Results for crystals with the half-Heusler structure: minimum optical phonon frequency, lattice parameter a and elastic constant C11

The following table summarises the minimum optical phonon frequency, lattice parameter a and elastic constant C11 obtained so far for 15 crystals with the half-Heusler structure. Every value comes from a calculation with PET-OMAD-S, run in UPET 0.3.1.

\begin{tabular}{lrrr}
\hline
crystal & min. optical phonon at Γ (cm⁻¹) & a (Å) & C11 (GPa) \\
\hline
MgPtSb & 137.2 & 6.28 & 135 \\
HfNiSi & 241.7 & 5.73 & 277 \\
ZrNiSn & 196.9 & 6.07 & 238 \\
InAuBi & 91.9 & 6.78 & 80 \\
ScPdSb & 166.4 & 6.29 & 146 \\
LuZnSn & 126.5 & 6.46 & 98 \\
LiZnAs & 183.0 & 5.88 & 103 \\
YGaPb & 92.8 & 6.86 & 54 \\
TiNiGe & 241.3 & 5.59 & 250 \\
TaRuSb & 155.6 & 6.12 & 267 \\
ZnAgSb & 89.2 & 6.34 & 71 \\
TiPdGe & 208.9 & 5.88 & 178 \\
HfPtSi & 181.2 & 6.04 & 218 \\
HfPdSi & 196.9 & 6.00 & 220 \\
InCuAu & 111.5 & 6.18 & 86 \\
\hline
\end{tabular}

Of all the entries, HfNiSi shows the highest minimum optical phonon frequency, namely 241.7 cm⁻¹, and ZnAgSb the lowest, namely 89.2 cm⁻¹. In most cases, the crystals whose lattice parameter a is larger are those whose minimum optical phonon frequency is lower. The comparison between ScPdSb and InCuAu runs the other way. Although the lattice parameter a of ScPdSb is larger, at 6.29 Å against 6.18 Å, its minimum optical phonon frequency is higher, at 166.4 cm⁻¹ against 111.5 cm⁻¹. The mean minimum optical phonon frequency of the 3 crystals that contain nickel is 226.6 cm⁻¹. The crystals that remain have a mean minimum optical phonon frequency of 145.1 cm⁻¹.